### Results for point defects in crystals that contain rubidium: maximum atomic spin moment and maximum gap near the Fermi level

We calculated the maximum atomic spin moment and maximum gap near the Fermi level of 16 point defects in crystals that contain rubidium with PBEsol as implemented in Quantum ESPRESSO, and the values are collected in the table.

| crystal | crystal structure | defect | max. spin moment of an atom (μB) | max. gap near the Fermi level (eV) |
|---|---|---|---|---|
| RbH | rock salt | H interstitial, cell of 33 atoms | 0.0 | 1.961 |
| RbMgBO3 | P6_3/mmc | Ge-doped, cell of 36 atoms | 0.1 | 2.485 |
| RbBr | rock salt | Rb vacancy, cell of 31 atoms | 0.1 | 4.308 |
| RbSbF6 | R-3 | F vacancy, cell of 23 atoms | 0.1 | 2.451 |
| Rb2Te | antifluorite | Rb vacancy, cell of 23 atoms | 0.1 | 1.952 |
| RbAuO | I4/mmm | 25% F | 0.1 | 0.825 |
| RbC2N3 | Pbcm | N interstitial, cell of 25 atoms | 0.1 | 2.975 |
| CsRbO | half-Heusler | Cs vacancy, −0.5% biaxial strain in the (001) plane, cell of 23 atoms | 0.2 | 1.575 |
| RbSO2F | P2_1/m | 12.5% H | 0.2 | 1.707 |
| RbHf2GaO6 | P4/mmm | Ga-on-Hf antisite, cell of 30 atoms | 0.2 | 1.683 |
| CsRbB2C14 | Imm2 | B vacancy, cell of 35 atoms | 0.3 | 1.033 |
| CsRbIn2Te4 | C2 | As-doped, cell of 32 atoms | 0.3 | 1.127 |
| Rb2PtCl6 | Fm-3m | 4.17% Se | 0.4 | 0.573 |
| RbLaTiO4 | I4mm | P-doped, cell of 35 atoms | 0.5 | 0.698 |
| RbPb2I5 | I4/mcm | 10% Se | 0.6 | 1.706 |
| Rb2MnTe2 | Ibam | Rb vacancy, cell of 29 atoms | 4.1 | 0.679 |

The maximum gap near the Fermi level tended to be smaller where the maximum atomic spin moment was larger, with some exceptions. An exception was RbPb2I5 with 10% Se, whose maximum atomic spin moment of 0.6 μB exceeded the 0.1 μB of RbAuO with 25% F, while its maximum gap near the Fermi level of 1.706 eV was larger than the 0.825 eV of RbAuO with 25% F. An additional deviation was observed between the Rb vacancy in RbBr and the H interstitial in RbH. Compared with the H interstitial in RbH, the Rb vacancy in RbBr showed a larger maximum atomic spin moment (0.1 μB against 0.0 μB), while its maximum gap near the Fermi level was larger (4.308 eV against 1.961 eV). The maximum gap near the Fermi level ranged from 0.573 eV for Rb2PtCl6 with 4.17% Se to 4.308 eV for the Rb vacancy in RbBr.